# Net spin moment per atom and density of states near the Fermi level of films with (100) faces

Given below: net spin moment per atom and density of states near the Fermi level of 10 films with (100) faces. All values were calculated with PBEsol, using GPAW.

| crystal | crystal structure | film | net moment per atom (μB) | DOS within 0.2 eV of the Fermi level (states/eV per atom) |
|---|---|---|---|---|
| NaMnSb(100) | P4/nmm | 10.8 Å | 1.2 | 0.68 |
| TiMnSi2(100) | Pmn2_1 | 3.8 Å | 0.4 | 1.02 |
| FeNi(100) | P4/nmm | 3.7 Å | 1.7 | 1.28 |
| V2W5Si5Ge3(100) | – | 8 Å, V at the surface | 0.1 | 0.69 |
| CoPdGe(100) | P4/nmm | 7.1 Å | 0.3 | 1.06 |
| FeCo8(100) | I4/mmm | 7.4 Å | 1.8 | 1.15 |
| Fe4Ni(100) | C2/m | 5.7 Å | 2.3 | 1.07 |
| FeCo(100) | Cmmm | 7.0 Å | 2.2 | 1.10 |
| V2Ga4In(100) | – | 9 Å, In at the surface | 0.2 | 0.67 |
| YMnAl(100) | – | 10 Å, Al at the surface | 0.8 | 0.99 |

The density of states near the Fermi level tends to be higher where the net spin moment per atom is larger. An exception: the net spin moment per atom of NaMnSb(100) is larger than that of CoPdGe(100) (1.2 μB against 0.3 μB), but its density of states near the Fermi level is lower (0.68 states/eV per atom against 1.06 states/eV per atom).

Fe4Ni(100) and FeNi(100) also depart from the tendency: the net spin moment per atom of Fe4Ni(100), 2.3 μB, is larger than that of FeNi(100), 1.7 μB, but the density of states near the Fermi level of Fe4Ni(100), 1.07 states/eV per atom, is lower than that of FeNi(100), 1.28 states/eV per atom. Of the crystals, 4 contain iron. Their mean density of states near the Fermi level is 1.15 states/eV per atom, against 0.85 states/eV per atom for the others. The highest density of states near the Fermi level belongs to FeNi(100), at 1.28 states/eV per atom. The lowest belongs to V2Ga4In(100), at 0.67 states/eV per atom.